Using PBEsol in the unnamed plane-wave code, we obtained the density of states near the Fermi level and substitution energy of 10 point defects in crystals that contain nitrogen. The table shows them.

\begin{tabular}{lrrrr}
\hline
crystal & crystal structure & defect & DOS within 0.4 eV of the Fermi level (states/eV per atom) & substitution energy (eV) \\
\hline
Zr2Ti3N5 & R-3m & Hf-doped, cell of 40 atoms & 0.369 & 0.02 \\
Hf2InN & P6\_3/mmc & W-doped, cell of 32 atoms & 0.361 & 2.63 \\
WN & WC type & Al-doped, cell of 36 atoms & 0.476 & -1.65 \\
Zr3HfCN3 & Pmmm & Ti-doped, cell of 32 atoms & 0.313 & 0.51 \\
HfNbCN & R3m & Ta-doped, cell of 28 atoms & 0.306 & -0.06 \\
Th2SbN2 & I4/mmm & In-doped, −2\% biaxial strain in the (001) plane, cell of 25 atoms & 0.303 & 1.09 \\
MoN & P6\_3/mmc & Au-doped, cell of 32 atoms & 0.442 & 5.63 \\
Hf5C2N3 & R-3m & B-doped, cell of 30 atoms & 0.229 & 1.07 \\
Hf2CN & P-3m1 & Ti-doped, cell of 36 atoms & 0.302 & 0.44 \\
VWN2 & Imm2 & Nb-doped, cell of 32 atoms & 0.472 & 0.53 \\
\hline
\end{tabular}

The highest density of states near the Fermi level in the table belongs to Al-doped WN (0.476 states/eV per atom). The lowest density of states near the Fermi level belongs to B-doped Hf5C2N3 (0.229 states/eV per atom). The density of states near the Fermi level does not follow the substitution energy in any clear way here.

The defects are neutral, and their energies are given for exchange of atoms with the pure elements.